### Crystals of three elements: elastic constant C11, elastic constant C13, density and elastic constant C33

For 12 crystals of three elements, the table gives the elastic constant C11, elastic constant C13, density and elastic constant C33 as calculated with PET-OMAD-S. The calculations were run in UPET.

| crystal | C11 (GPa) | C13 (GPa) | density (g/cm³) | C33 (GPa) |
|---|---|---|---|---|
| LiBiTe2 (R-3m) | 60 | 21 | 6.888 | 39 |
| TaNbP2 (P-6) | 171 | 107 | 7.947 | 268 |
| Cu3AgRu4 (R-3m) | 363 | 130 | 11.078 | 357 |
| La3Te2S (I4/mmm) | 81 | 23 | 6.495 | 137 |
| GeSn2C2 (R3m) | 207 | 22 | 6.521 | 141 |
| ZnSn2Se3 (P-3m1) | 74 | 47 | 6.393 | 99 |
| ZrMoN2 (P3m1) | 422 | 204 | 8.223 | 601 |
| ZrMoN2 (P-3m1) | 456 | 192 | 8.246 | 639 |
| KPbSb (P4/nmm) | 23 | 15 | 5.316 | 25 |
| LiAl2Cd2 (P4/nmm) | 34 | 37 | 4.528 | 111 |
| NaBSe2 (P3m1) | 39 | 24 | 3.856 | 113 |
| Ti4NbN5 (R-3m) | 475 | 206 | 6.177 | 429 |

Looking down the columns, the crystals with the higher elastic constant C13 usually also have the higher elastic constant C33. This does not hold for ZnSn2Se3 and GeSn2C2. Although ZnSn2Se3 has a higher elastic constant C13, 47 GPa against 22 GPa, its elastic constant C33 of 99 GPa is lower than the 141 GPa of GeSn2C2. Of all the crystals here, Ti4NbN5 has the highest elastic constant C13 (206 GPa), while KPbSb has the lowest (15 GPa). Taking the 3 crystals that contain nitrogen on their own, their elastic constant C13 averages 201 GPa, against 47 GPa for the rest.